For 9 crystals of space group P2_13 that contain selenium, the band gap and volume per atom were calculated with r2SCAN in VASP and are given in the table. Unlike the other columns, the mean atomic mass needs no calculation beyond the formula.

```
crystal  band gap (eV)  volume per atom (Å³)  mean atomic mass (u)
PdAsSe             0.0                19.321                 86.77
PdBiSe             0.0                22.899                131.46
PdSbSe             0.0                21.730                102.38
NbPdSe             0.0                19.254                 92.77
PdSeS              0.0                18.777                 72.48
PtSnSe             0.6                21.046                130.92
RhSbSe             0.9                20.075                101.21
RhPSe              1.4                16.469                 70.95
IrSbSe             1.5                20.149                130.98
```

Crystals with a higher mean atomic mass mostly have a larger volume per atom as well. Compare IrSbSe with PdSbSe: mean atomic mass 130.98 u against 102.38 u, volume per atom 20.149 Å³ against 21.730 Å³. The mean atomic mass of IrSbSe is higher, yet its volume per atom is smaller.